**Overview of the elastic constant C44, shear modulus and elastic constant C11 of crystals of space group P-6m2 that contain fluorine**

Using UPET with PET-MAD-S 1.6, I obtained the elastic constant C44, shear modulus and elastic constant C11 of 10 crystals of space group P-6m2 that contain fluorine, listed in the table below.

```json
[
  {"crystal": "Mg2MoN2F", "C44 (GPa)": 21.06, "shear modulus (GPa)": 60.8, "C11 (GPa)": 297.03},
  {"crystal": "HfGaN2F", "C44 (GPa)": 10.13, "shear modulus (GPa)": 39.9, "C11 (GPa)": 247.31},
  {"crystal": "Mg2MoP2F", "C44 (GPa)": 18.59, "shear modulus (GPa)": 31.7, "C11 (GPa)": 131.84},
  {"crystal": "LaMg2Te3F", "C44 (GPa)": 25.53, "shear modulus (GPa)": 30.3, "C11 (GPa)": 108.71},
  {"crystal": "ZnCdPF", "C44 (GPa)": 23.15, "shear modulus (GPa)": 29.0, "C11 (GPa)": 115.14},
  {"crystal": "Mg2MoAs2F", "C44 (GPa)": 16.73, "shear modulus (GPa)": 26.7, "C11 (GPa)": 111.03},
  {"crystal": "La2BrNF2", "C44 (GPa)": 9.32, "shear modulus (GPa)": 23.5, "C11 (GPa)": 160.27},
  {"crystal": "ScZn2Se3F", "C44 (GPa)": 8.25, "shear modulus (GPa)": 20.9, "C11 (GPa)": 143.02},
  {"crystal": "ScZn2Te3F", "C44 (GPa)": 9.10, "shear modulus (GPa)": 16.0, "C11 (GPa)": 100.02},
  {"crystal": "Ba2Hf2P3F3", "C44 (GPa)": 6.70, "shear modulus (GPa)": 8.0, "C11 (GPa)": 18.38}
]
```

As a rule, though with some exceptions, I find a higher shear modulus for crystals whose elastic constant C44 is higher. For ZnCdPF and HfGaN2F, the trend is reversed: ZnCdPF has the higher elastic constant C44 of the two (23.15 GPa and 10.13 GPa), but the shear modulus of ZnCdPF (29.0 GPa) is lower than that of HfGaN2F (39.9 GPa). The shear modulus decreases monotonically along Mg2MoN2F 60.8 GPa, Mg2MoP2F 31.7 GPa, Mg2MoAs2F 26.7 GPa, where only one element changes down a group. Mg2MoN2F has the highest shear modulus in the table, at 60.8 GPa, while the lowest shear modulus, 8.0 GPa, belongs to Ba2Hf2P3F3.